# Calculated elastic constant C11 and transverse speed of sound: crystals of three elements

Calculated elastic constant C11 and transverse speed of sound of 13 crystals of three elements are given below. Method: PET-MAD-S 1.6. Program: UPET.

| crystal | structure | C11 (GPa) | transverse speed of sound (km/s) |
|---|---|---|---|
| TlAgS2 | I-42d | 60.6 | 1.439 |
| MgHg4S5 | I-4m2 | 78.7 | 1.449 |
| BaSrBi | I4/mmm | 44.6 | 1.789 |
| InCu2Sb | P-6m2 | 112.8 | 1.796 |
| Zn3Br4F2 | I4/mmm | 52.0 | 1.851 |
| GePb6C5 | R3 | 131.9 | 2.116 |
| In5As4P | R3m | 96.4 | 2.137 |
| Rh2IrSn | I4/mmm | 297.4 | 2.526 |
| Al7Sb5As2 | R3m | 98.4 | 2.729 |
| Sc2GeTe | R-3m | 123.7 | 3.063 |
| ZrHf2N4 | spinel | 326.1 | 3.324 |
| Nb4CN2 | I-4m2 | 480.7 | 3.531 |
| CaTiO3 | cubic perovskite | 361.6 | 5.357 |

Elastic constant C11 ranges from 44.6 GPa for BaSrBi to 480.7 GPa for Nb4CN2. The table shows a tendency toward a higher elastic constant C11 in crystals with a higher transverse speed of sound. Compare Al7Sb5As2 and GePb6C5: transverse speed of sound 2.729 km/s against 2.116 km/s, elastic constant C11 98.4 GPa against 131.9 GPa. Here the higher transverse speed of sound comes with an elastic constant C11 that is lower.